For 7 sheets that contain niobium we calculated the density of states near the Fermi level and work function with PBE, using CP2K, and collected the results in the table below. The atomic positions and cell shapes were taken from a prior relaxation with PBE+D3(BJ).

```
crystal,form,DOS within 0.2 eV of the Fermi level (states/eV per atom),work function (eV)
NbCoTe2,single layer,0.804,4.35
NbWSe4,2 layers,0.540,5.42
NbMoSe4,2 layers,0.624,5.48
NbSe2,"turned 180°, Se over Se",0.872,5.56
NbSbS4,2 layers,0.178,5.60
NbS2,"parallel, S over S",0.825,6.22
NbO2,2 layers,0.691,7.48
```

Knowing the work function of a crystal in this table tells you little about its density of states near the Fermi level. NbSe2 and NbSbS4 have nearly the same work function (5.56 eV and 5.60 eV) but clearly different densities of states near the Fermi level: 0.872 states/eV per atom and 0.178 states/eV per atom. The density of states near the Fermi level ranges from 0.178 states/eV per atom for NbSbS4 to 0.872 states/eV per atom for NbSe2.